What follows is a table of 9 point defects in crystals that contain carbon. For each, the defect formation energy and density of states near the Fermi level come from calculations with PBEsol, carried out in GPAW.

```
crystal,crystal structure,defect,defect formation energy (eV),DOS within 0.4 eV of the Fermi level (states/eV per atom)
SiC,Imm2,"Si-on-C antisite (site 1 of 3), cell of 30 atoms",2.61,0.20
V4C3N,Pm-3m,"V vacancy (next to 4 C and 2 N), cell of 31 atoms",3.67,0.49
TiNbAlC,P-6m2,"C-on-Al antisite (next to 6 Al and 6 Ti), +0.5% biaxial strain in the (0001) plane, cell of 32 atoms",3.56,0.37
Hf5CN4,R-3m,"H interstitial, cell of 31 atoms",1.49,0.26
Si2GeC,P-4m2,"F interstitial, cell of 33 atoms",-1.65,0.19
Hf4Al2CN,P-3m1,"Al interstitial, cell of 33 atoms",0.43,0.33
Si3Ge2C,P3m1,"C-on-Si antisite (next to 4 Ge), cell of 24 atoms",1.11,0.13
TaC,rock salt,"C vacancy, cell of 31 atoms",0.68,0.33
La2CCl,R-3m,"Cl vacancy, cell of 27 atoms",4.33,0.47
```

The density of states near the Fermi level and the defect formation energy are broadly linked, in that crystals with a higher density of states near the Fermi level mostly show a higher defect formation energy. Compare the Al interstitial in Hf4Al2CN and the Si-on-C antisite in SiC: the density of states near the Fermi level is higher for the Al interstitial in Hf4Al2CN (0.33 states/eV per atom, against 0.20 states/eV per atom), while the defect formation energy is lower (0.43 eV, against 2.61 eV). The defects are neutral, and the energies listed assume that atoms are exchanged with the pure elements.